### How films that contain copper differ in mean nearest-neighbour distance and surface energy

The table below lists the mean nearest-neighbour distance and surface energy of 7 films that contain copper, all calculated with EAM in LAMMPS 22 Jul 2025.

```
crystal        crystal structure    film  mean nearest-neighbour distance (Å)  surface energy (J/m²)
TiAlCu(11-20)               P3m1   6.9 Å                               2.6569                  1.420
Co3NiCu2(100)               C2/m   4.1 Å                               2.4741                  1.766
AlCoCu(11-20)               P3m1   5.3 Å                               2.5021                  1.627
AlCu4(10-11)                R-3m   9.2 Å                               2.5130                  1.348
TiCu(101)                 P4/nmm  11.1 Å                               2.5958                  1.652
Al2Cu(110)          antifluorite  16.4 Å                               2.4487                  1.043
NiCu5(010)                  Cmmm   5.3 Å                               2.5247                  1.499
```

Whatever connection there may be between mean nearest-neighbour distance and surface energy, it does not show up in these numbers. TiAlCu(11-20) tops the list for mean nearest-neighbour distance with 2.6569 Å, while Al2Cu(110) comes last with 2.4487 Å.